### Results for point defects in crystals that contain selenium: maximum gap near the Fermi level and defect formation energy

The table lists the maximum gap near the Fermi level and defect formation energy of 10 point defects in crystals that contain selenium, which we calculate with r2SCAN in GPAW.

```
crystal     crystal structure                                                defect  max. gap near the Fermi level (eV)  defect formation energy (eV)
ZnCd3Se4                P-43m                   Zn-on-Cd antisite, cell of 32 atoms                                 1.2                          -0.1
ZnCd5Se4S2               P3m1      Se-on-S antisite (site 1 of 2), cell of 36 atoms                                 1.1                           0.1
GeSnTeSe                  R3m                   Te-on-Se antisite, cell of 28 atoms                                 0.6                           0.4
Zn3Te2Se                 P3m1                   Te-on-Se antisite, cell of 24 atoms                                 1.3                           0.4
Mg2SeS                     Cm      Se-on-S antisite (site 1 of 3), cell of 36 atoms                                 3.6                           0.4
BaSe3                 P-42_1m            Se vacancy (6-fold site), cell of 31 atoms                                 1.1                           0.9
Sn4Se5S3                   Cm            Se vacancy (site 1 of 3), cell of 23 atoms                                 0.4                           1.4
CdSe                 wurtzite                          Se vacancy, cell of 35 atoms                                 1.6                           1.8
Zn2TeSe                   R3m  Zn vacancy (next to 3 Se and 1 Te), cell of 27 atoms                                 1.6                           2.8
ZnHgSe2                   R3m                          Zn vacancy, cell of 27 atoms                                 0.6                           3.1
```

For these crystals, knowing the maximum gap near the Fermi level tells us little about the defect formation energy. The defect formation energy spans from -0.1 eV for the Zn-on-Cd antisite in ZnCd3Se4 to 3.1 eV for the Zn vacancy in ZnHgSe2.

We treat all defects as neutral and compute their energies for atoms exchanged with the pure elements.